The table below lists the calculated Poisson's ratio, volume per atom and bulk modulus of 12 crystals that contain copper, obtained with MACE-MPA-0 in MACE 0.3.16.

| crystal | structure | Poisson's ratio | volume per atom (Å³) | bulk modulus (GPa) |
|---|---|---|---|---|
| Cu3SbS4 | P-43m | 0.37 | 19.9 | 63.9 |
| CuCl | wurtzite | 0.38 | 20.1 | 36.7 |
| InCu3S3 | R-3 | 0.31 | 18.1 | 54.9 |
| CuAgPt2 | P4/mmm | 0.35 | 15.3 | 154.4 |
| Ga2CuPS2 | I-4m2 | 0.31 | 19.9 | 72.1 |
| Ti2NbCo8Cu | Pmm2 | 0.34 | 12.4 | 200.2 |
| InCu9SnSb | P4mm | 0.36 | 14.5 | 106.4 |
| Co3Cu2Ag2Rh | P1 | 0.35 | 13.5 | 139.8 |
| LaLuCu2Te2O2 | P4mm | 0.39 | 19.6 | 70.1 |
| Ta2CuAu | Pmmm | 0.36 | 16.3 | 191.3 |
| Ta3Nb3Co4Cu2 | I4/mmm | 0.37 | 14.5 | 175.4 |
| Co3CuTe4 | P2/m | 0.33 | 18.7 | 85.8 |

Among these crystals, Ti2NbCo8Cu has the highest bulk modulus at 200.2 GPa, while CuCl has the lowest at 36.7 GPa. In this set the volume per atom and the bulk modulus pull in opposite directions: where the volume per atom is larger, the bulk modulus is mostly lower. Not every crystal follows this pattern. Compare Ga2CuPS2 and InCu3S3, whose volume per atom values are 19.9 Å³ and 18.1 Å³, respectively. Although the volume per atom of Ga2CuPS2 is larger, its bulk modulus (72.1 GPa) is higher than that of InCu3S3 (54.9 GPa). The tendency fails for Ta2CuAu and Co3Cu2Ag2Rh too. Here Ta2CuAu is the one with the larger volume per atom, 16.3 Å³ as opposed to 13.5 Å³, while its bulk modulus is higher than that of Co3Cu2Ag2Rh (191.3 GPa and 139.8 GPa). On average, the bulk modulus comes to 63.6 GPa for the 3 crystals that contain sulfur and to 128.9 GPa for the others.